Table of bulk modulus, volume per atom and shear modulus for crystals of 5 elements

Using UPET, the bulk modulus, volume per atom and shear modulus of 6 crystals of 5 elements were calculated with PET-MAD-S 1.6. The results are tabulated below. No calculation is involved in the mean atomic mass, which is fixed by the formula.

| crystal | bulk modulus (GPa) | volume per atom (Å³) | mean atomic mass (u) | shear modulus (GPa) |
|---|---|---|---|---|
| Mg2ZnHgTe3S (Pmm2) | 42.01 | 29.825 | 91.18 | 16.68 |
| AlGa2InSb3P (P1) | 51.19 | 28.172 | 84.69 | 27.71 |
| Mg4Ga2Ag2Se7S (Pm) | 50.66 | 25.215 | 64.83 | 17.44 |
| Al2GaIn3As4P2 (P1) | 63.95 | 24.596 | 69.15 | 34.68 |
| ZrHfTiWSi8 (P2) | 141.33 | 14.881 | 60.51 | 104.84 |
| NaLiVBiO6 (R3) | 53.37 | 11.848 | 38.58 | 35.31 |

ZrHfTiWSi8 shows the highest bulk modulus of the table and Mg2ZnHgTe3S the lowest. Crystals with a higher shear modulus mostly have a higher bulk modulus as well. An exception is seen for NaLiVBiO6 and Al2GaIn3As4P2: NaLiVBiO6 has the higher shear modulus of the two (35.31 GPa against 34.68 GPa), yet its bulk modulus is lower (53.37 GPa against 63.95 GPa).

The synthesis of all of these crystals is not shown to be possible by such calculations. Some exist only on paper.